Set out below are the mean nearest-neighbour distance and formation energy of 18 crystals of space group I4/mmm that contain platinum. Every value was calculated with UPET, using PET-OMat-S.

| crystal | mean nearest-neighbour distance (Å) | formation energy (eV/atom) |
|---|---|---|
| Co2NiPtSi8 | 2.344 | -0.442 |
| Mn2Co3Pt2 | 2.480 | -0.054 |
| Pt2Si | 2.487 | -0.715 |
| Co3Ni2Pt2 | 2.519 | -0.033 |
| CaPt2P2 | 2.529 | -0.757 |
| Cu2Pt | 2.553 | -0.116 |
| HfCo2Pt2 | 2.574 | -0.378 |
| ThPt2Si2 | 2.594 | -1.033 |
| Cu3Pt | 2.619 | -0.127 |
| PtGe2 | 2.664 | -0.008 |
| ThPt2Ge2 | 2.677 | -0.821 |
| Fe2NiPt5 | 2.718 | -0.209 |
| Fe2CoPt5 | 2.725 | -0.199 |
| MnFe2Pt5 | 2.737 | -0.253 |
| VPt3 | 2.745 | -0.464 |
| Pd2Pt | 2.787 | -0.030 |
| Pt3Sb | 2.812 | -0.180 |
| YPt2Sn2 | 2.820 | -0.628 |

The mean nearest-neighbour distance does not appear to follow the formation energy in any consistent way here. For the other crystals the mean formation energy is -0.284 eV/atom, while for the 3 that contain silicon it is -0.730 eV/atom.